The following values of densities of states near the Fermi level were calculated for 13 crystals of space group F-43m with LDA (VWN), using FLEUR MaX-R8.1. The geometries used here had been relaxed with PBEsol. Unlike the other columns, the mean atomic mass follows directly from the formula. Whether every crystal listed here can be synthesized is not shown by calculations of this kind. Some are known only as hypothetical structures.

```
crystal   DOS within 0.2 eV of the Fermi level (states/eV per atom)  mean atomic mass (u)
TiCo4Mo                                                        1.74                    63
TaNbV4                                                         1.48                    80
TaNbMo4                                                        1.18                   110
TaNbCr4                                                        1.11                    80
TaNbW4                                                         1.07                   168
YScGaAu                                                        0.81                   100
InNiCuSn                                                       0.50                    89
MgCdAuSn                                                       0.47                   113
NiCuAuSn                                                       0.47                   109
Li2AlPt                                                        0.34                    59
CuAgPtSn                                                       0.34                   121
Li2AlAg                                                        0.32                    37
LiMgAuSn                                                       0.17                    87
```

The mean atomic mass and the density of states near the Fermi level show no clear relation in this table. The highest density of states near the Fermi level in the table belongs to TiCo4Mo, at 1.74 states/eV per atom. The lowest density of states near the Fermi level belongs to LiMgAuSn, at 0.17 states/eV per atom.